**Computed values of maximum shift of a host atom, maximum gap near the Fermi level, outward shift of the neighbours and defect formation energy for oxygen vacancies**

I used VASP 6.6.1 with r2SCAN to calculate the maximum shift of a host atom, maximum gap near the Fermi level, outward shift of the neighbours and defect formation energy for 14 oxygen vacancies. The table gives the values I obtained.

| crystal | crystal structure | defect | max. shift of a host atom (Å) | max. gap near the Fermi level (eV) | mean outward shift of neighbours (Å) | defect formation energy (eV) |
|---|---|---|---|---|---|---|
| In2O3 | R3m | O vacancy (site 3 of 3), cell of 34 atoms | 0.27 | 0.7 | 0.12 | 3.966 |
| ZrSn3O8 | Immm | O vacancy (site 1 of 3), cell of 23 atoms | 0.16 | 0.8 | -0.06 | 4.905 |
| Y2TeO2 | I4/mmm | O vacancy, cell of 24 atoms | 0.04 | 0.8 | 0.03 | 6.859 |
| ThSeO | P4/nmm | O vacancy, cell of 23 atoms | 0.05 | 0.8 | 0.05 | 6.511 |
| ZrTi2Pb3O9 | Pmm2 | O vacancy (site 5 of 6), cell of 29 atoms | 0.13 | 1.4 | 0.00 | 5.669 |
| Ba2TiSnO6 | Fm-3m | O vacancy, cell of 39 atoms | 0.31 | 1.9 | -0.04 | 4.504 |
| Zr3TiO8 | Immm | O vacancy (site 2 of 3), cell of 35 atoms | 0.09 | 2.1 | 0.09 | 6.970 |
| Mg3Zn5O8 | Imm2 | O vacancy (site 4 of 4), cell of 31 atoms | 0.32 | 2.2 | -0.12 | 4.632 |
| Zr3SiO8 | P-43m | O vacancy (4-fold site), cell of 47 atoms | 0.17 | 2.4 | -0.17 | 6.464 |
| TiSiO4 | C2/m | O vacancy (next to 3 Si), cell of 35 atoms | 1.12 | 3.1 | 0.23 | 3.627 |
| Si3SnO8 | Cmmm | O vacancy (next to 2 Si and 1 Sn), cell of 23 atoms | 0.50 | 3.3 | -0.09 | 5.120 |
| Mg4SiGeO8 | P3m1 | O vacancy (site 4 of 4), cell of 27 atoms | 0.27 | 3.4 | -0.26 | 4.553 |
| Al2O3 | R3m | O vacancy (site 2 of 3), cell of 34 atoms | 0.65 | 3.7 | -0.10 | 7.262 |
| NaHO | Pbcm | O vacancy, cell of 23 atoms | 1.04 | 4.7 | -1.04 | 3.969 |

The maximum gap near the Fermi level ranges from 0.7 eV for the O vacancy in In2O3 to 4.7 eV for the O vacancy in NaHO. There is a rough trend in the table. The crystals with a larger maximum shift of a host atom usually also have a larger maximum gap near the Fermi level.

For the O vacancy in In2O3 and the O vacancy in Zr3TiO8, the relation is reversed. The maximum shift of a host atom of the O vacancy in In2O3 is larger (0.27 Å against 0.09 Å), but its maximum gap near the Fermi level is smaller (0.7 eV against 2.1 eV). The O vacancy in Ba2TiSnO6 is another exception: its maximum shift of a host atom is larger than that of the O vacancy in Zr3SiO8 (0.31 Å against 0.17 Å), but its maximum gap near the Fermi level is smaller (1.9 eV against 2.4 eV). For the 4 crystals that contain silicon, I got a mean maximum gap near the Fermi level of 3.0 eV, compared with 1.9 eV for all other crystals in the table. For the defects, which are neutral, the energies are calculated with the pure elements as the source and sink of atoms.